## Calculated volume per atom and minimum direct gap of crystals that contain tin

Here I report calculated volume per atom and minimum direct gap for 10 crystals that contain tin. All values come from HSE06+D3 calculations carried out in VASP.

```
crystal,structure,volume per atom (Å³),minimum direct gap (eV)
FeSn2C6N6,P-3,16.594,5.0
SnS2,P2_1/c,29.360,3.1
SnS2,CdI2 type,23.359,2.8
SnI3,R-3,52.462,2.7
Ga2SnI6,R3,42.892,2.7
SnO,Cmce,17.928,2.5
Hf2Sn2SeS7,P3m1,23.484,2.1
AlSnPS,P3m1,24.748,1.8
Sn4TeS7,P3m1,24.872,1.6
ZrSn3Se8,P2/m,26.632,1.3
```

Within this table, the minimum direct gap and the volume per atom appear to be unrelated.